### Results for crystals that contain aluminium: band gaps

For 11 crystals that contain aluminium, I calculated the band gaps with BLYP as implemented in Quantum ESPRESSO 7.5. The results are collected in the following table. Prior to these calculations, the crystal structures were relaxed with r2SCAN. I derived the mean atomic mass from the chemical formula, not from the calculations.

```
crystal             mean atomic mass (u)  band gap (eV)
Li2AlGaO4 (Pc)                      21.8            4.4
GaAlN2 (P-4m2)                      31.2            3.0
AlGa2N3 (P3m1)                      34.7            2.5
AlInP2 (R3m)                        50.9            1.5
AlAgTe2 (I-42d)                     97.5            1.2
AlGa2Ag3O6 (C2/m)                   48.8            1.1
AlIn2As2P (Imm2)                    72.9            0.5
Nb2AlCu (Pmmm)                      69.1            0.0
TaNbAl10Pt4 (Cmmm)                  82.7            0.0
AlIn2Sb2As (I-4m2)                  95.8            0.0
AlGaIn4As6 (P3m1)                   83.8            0.0
```

The mean atomic mass and the band gap mostly move in opposite directions in this table: a higher mean atomic mass usually goes with a smaller band gap. For AlAgTe2 and Nb2AlCu, the trend is reversed: AlAgTe2 has the higher mean atomic mass of the two (97.5 u and 69.1 u), but the band gap of AlAgTe2 (1.2 eV) is larger than that of Nb2AlCu (0.0 eV). The 5 crystals that contain gallium have a mean band gap of 2.2 eV, compared with 0.5 eV for the others.